**Calculated effective electron mass, minimum direct gap and effective hole mass of crystals of space group P3m1**

Listed are 7 crystals of space group P3m1 and their effective electron mass, minimum direct gap and effective hole mass. The calculations used LDA and were carried out in VASP. The structures come from an earlier relaxation with PBE. The mean atomic mass is not a calculated result. It follows from the chemical formula.

| crystal | mean atomic mass (u) | electron mass (mₑ) | minimum direct gap (eV) | hole mass (mₑ) |
|---|---|---|---|---|
| TiSi3C4 | 22.52 | 0.990 | 1.28 | 0.73 |
| Al3GaIn2P6 | 47.18 | 0.137 | 0.97 | 0.29 |
| MgBe3O4 | 14.42 | 0.679 | 4.58 | 1.68 |
| Sc2Ga3InN6 | 41.50 | 0.252 | 0.79 | 0.61 |
| ScAlP2 | 33.47 | 0.836 | 1.66 | 2.28 |
| Zn2Cd3HgS6 | 71.75 | 0.084 | 0.50 | 0.27 |
| Al3GaIn2N6 | 38.70 | 0.171 | 1.01 | 0.54 |

The effective electron mass ranges from 0.084 mₑ for Zn2Cd3HgS6 to 0.990 mₑ for TiSi3C4. There is a broad trend in the table. A larger effective hole mass tends to go with a larger effective electron mass, though not in every case. MgBe3O4 and TiSi3C4 go against this. Although MgBe3O4 has the larger effective hole mass of the two (1.68 mₑ and 0.73 mₑ), its effective electron mass of 0.679 mₑ is smaller than the 0.990 mₑ of TiSi3C4. Crystals that contain indium, 3 in all, average 0.187 mₑ in effective electron mass, against 0.647 mₑ for the rest.

Such calculations leave open whether every one of these crystals can be made. Some of them exist only on paper.